Computed values of electron affinity, ionisation energy and band gap for films that contain zinc

Listed here are 10 films that contain zinc together with their electron affinity, ionisation energy and band gap, each calculated with PBE+D3(BJ) in CP2K 2026.2. All calculations start from geometries relaxed with PBEsol.

| crystal | crystal structure | film | electron affinity (eV) | ionisation energy (eV) | band gap (eV) |
|---|---|---|---|---|---|
| ZnS(11-20) | wurtzite | 7.6 Å | 3.425 | 6.22 | 2.795 |
| Mg5ZnO6(010) | Cmmm | 12.7 Å | 1.764 | 4.21 | 2.447 |
| Mg2Zn2TeSe3(11-20) | – | 8 Å, Te at the surface | 3.353 | 5.73 | 2.378 |
| Zn2SeS(11-20) | R3m | 5.8 Å | 3.610 | 5.81 | 2.196 |
| Zn3TeSeS(11-20) | P3m1 | 8.1 Å | 3.398 | 5.40 | 2.001 |
| MgZn5O6(100) | C2 | 4.8 Å | 4.133 | 5.99 | 1.854 |
| Zn3CdO4(11-20) | P3m1 | 6.6 Å | 4.778 | 5.95 | 1.176 |
| ZnO(10-10) | wurtzite | 8.4 Å | 4.785 | 5.85 | 1.061 |
| LaZnAgAs2(11-20) | P3m1 | 8.6 Å | 3.084 | 3.78 | 0.700 |
| LiZnN(110) | half-Heusler | 6.9 Å | 2.345 | 2.89 | 0.549 |

- ZnO(10-10) shows the largest electron affinity, 4.785 eV, whereas Mg5ZnO6(010) shows the smallest, 1.764 eV.
- In most cases, a crystal with a larger electron affinity also has a higher ionisation energy.
- ZnO(10-10) and ZnS(11-20) run against this tendency. ZnO(10-10) has the larger electron affinity of the two (4.785 eV against 3.425 eV), yet its ionisation energy is lower (5.85 eV against 6.22 eV).